### Calculated minimum direct gap and volume per atom of crystals of space group R3m

Using PBE+D3(BJ) as implemented in VASP 6.6.1, we obtain the minimum direct gap and volume per atom of 8 crystals of space group R3m, shown in the table.

```json
[
  {"crystal": "GaBiCS", "minimum direct gap (eV)": 1.6, "volume per atom (Å³)": 22.12},
  {"crystal": "YBiTe3", "minimum direct gap (eV)": 0.9, "volume per atom (Å³)": 33.16},
  {"crystal": "LiLaH2F2", "minimum direct gap (eV)": 2.7, "volume per atom (Å³)": 11.99},
  {"crystal": "ScSbTe3", "minimum direct gap (eV)": 0.6, "volume per atom (Å³)": 29.82},
  {"crystal": "ZrHfN2Cl2", "minimum direct gap (eV)": 2.3, "volume per atom (Å³)": 17.01},
  {"crystal": "Cd2SeS", "minimum direct gap (eV)": 0.7, "volume per atom (Å³)": 26.91},
  {"crystal": "WSe2", "minimum direct gap (eV)": 1.7, "volume per atom (Å³)": 19.88},
  {"crystal": "SnPbP2", "minimum direct gap (eV)": 0.7, "volume per atom (Å³)": 30.50}
]
```

In most cases, the crystal with the larger volume per atom has the smaller minimum direct gap. YBiTe3 departs from this trend: its volume per atom is larger than that of ScSbTe3 (33.16 Å³ against 29.82 Å³), yet its minimum direct gap is larger (0.9 eV against 0.6 eV).